Films with (110) faces: minimum direct gap and electron affinity

For each of 9 films with (110) faces, the minimum direct gap and electron affinity were calculated with HSE06@PBE in GPAW 26.7.0 and entered in the table below. The structures used here come from an earlier relaxation carried out with PBEsol.

```
crystal          crystal structure    film  minimum direct gap (eV)  electron affinity (eV)
BPC2(110)                   P222_1  11.4 Å                    0.816                   4.413
Cs2SnI4Br2(110)               Imm2  13.2 Å                    1.329                   4.962
GaAlAs2(110)                Pmn2_1  10.8 Å                    1.551                   3.749
PbS(110)                 rock salt   8.3 Å                    1.953                   3.121
HfSiO4(110)                  F-43m   5.8 Å                    2.702                   3.953
AlAgSe2(110)                 I-42d   8.4 Å                    2.801                   3.740
GaN(110)               zinc blende  15.9 Å                    2.815                   3.819
AlP(110)               zinc blende   3.9 Å                    3.231                   3.491
Li2S(110)             antifluorite  16.0 Å                    4.443                   1.657
```

On the whole, the minimum direct gap is smaller where the electron affinity is larger. GaN(110) and PbS(110) do not fit the pattern. With 3.819 eV, GaN(110) has a larger electron affinity than PbS(110) with 3.121 eV, yet the minimum direct gap of GaN(110) (2.815 eV) is larger than that of PbS(110) (1.953 eV). Another exception is found for HfSiO4(110) and GaAlAs2(110). The electron affinity of HfSiO4(110) (3.953 eV) is larger than that of GaAlAs2(110) (3.749 eV), whereas the minimum direct gap of HfSiO4(110), at 2.702 eV, is larger than the 1.551 eV obtained for GaAlAs2(110). Of the crystals in the table, Cs2SnI4Br2(110) has the largest electron affinity, at 4.962 eV, and Li2S(110) the smallest, at 1.657 eV.